What follows is a table of 10 crystals that contain tantalum. The formation energy and density given for each were calculated in SevenNet 0.13.0 with SevenNet-l3i5+D3(BJ).

```
crystal                formation energy (eV/atom)  density (g/cm³)
YTaBr7F (P1)                              -1.7108             4.47
Sr3TaGa3Si2O14 (P321)                     -2.7437             5.05
Ta2O5 (I4/mmm)                            -2.6487             5.48
K3NaTa2Nb2O12 (P-4m2)                     -2.6021             5.64
K2TaNbO6 (P4mm)                           -2.6205             5.69
Ca2TaGaO6 (I4/m)                          -2.8333             6.06
LaTaSiGeO8 (I-4m2)                        -2.6310             6.19
KLiTa2O6 (R3)                             -2.6863             6.76
Sr2TaGaO6 (I4/m)                          -2.8598             6.97
LuTaO4 (P-4m2)                            -3.1692            10.65
```

Of all the crystals in the table, YTaBr7F has the highest formation energy, -1.7108 eV/atom, and LuTaO4 the lowest, -3.1692 eV/atom. A higher formation energy mostly goes together with a lower density in this table, although some crystals depart from this. The tendency does not hold for K2TaNbO6 and Sr3TaGa3Si2O14. Here the crystal with the higher formation energy, K2TaNbO6 (-2.6205 eV/atom against -2.7437 eV/atom), has the higher density: 5.69 g/cm³ against 5.05 g/cm³.

It should be kept in mind that such calculations say nothing about whether each of these crystals can actually be made. Some of them exist only on paper.